## Computed band gap and net spin moment per atom across crystals of 5 elements

The table lists band gap and net spin moment per atom for 8 crystals of 5 elements. All values were calculated with r2SCAN in Quantum ESPRESSO 7.5. The geometry was not relaxed here. That step used PBEsol beforehand.

\begin{tabular}{lrrr}
\hline
crystal & structure & band gap (eV) & net moment per atom (μB) \\
\hline
Mn6ZnAgCN & P4mm & 0.0 & 1.96 \\
BaSrMnWO6 & F-43m & 0.3 & 0.50 \\
Ti2NbVCr2N6 & P3m1 & 0.0 & 0.49 \\
ZrTiCoNiO6 & R3 & 0.0 & 0.31 \\
BaSrLaRuO6 & R3 & 1.4 & 0.30 \\
CsRbMnHgF6 & P4/nmm & 1.2 & 0.30 \\
SrCaTiMnO6 & Pmmm & 0.3 & 0.30 \\
CsRbMnHgF6 & F-43m & 1.0 & 0.30 \\
\hline
\end{tabular}

Band gap and net spin moment per atom tend to move in opposite directions. Where the band gap is larger, the net spin moment per atom is mostly smaller. BaSrMnWO6 goes against this. Its band gap is larger than that of ZrTiCoNiO6, 0.3 eV against 0.0 eV. Yet its net spin moment per atom is larger: 0.50 μB against 0.31 μB.